Summary of band gaps in crystals that contain yttrium

This table covers 10 crystals that contain yttrium. Their band gaps were calculated in VASP 6.6.1 at the HSE06 level. All crystal structures used here come from an earlier relaxation with r2SCAN. Mean atomic masses come from the chemical formulas, not from the calculations.

```
crystal,structure,band gap (eV),mean atomic mass (u)
YSb,rock salt,0.00,105
YBi,CsCl type,0.00,149
YNbN2,P3m1,0.00,52
Y2MgO4,I4/mmm,4.60,38
Y4SiO8,C2/m,5.07,39
Y4Sb2Te3,P-43m,0.47,109
YScSi2O7,C2/m,6.58,27
Y6ScInN8,R-3m,1.35,50
YCN,C2/m,1.65,38
LaYN2,P4/mmm,0.54,64
```

As the mean atomic mass rises, the band gap mostly drops, though not in every case. Despite a mean atomic mass of 109 u, higher than the 52 u of YNbN2, Y4Sb2Te3 has a band gap of 0.47 eV, which is larger than the 0.00 eV of YNbN2. For the 3 crystals that contain oxygen, the mean band gap is 5.42 eV, compared with 0.57 eV for all other entries.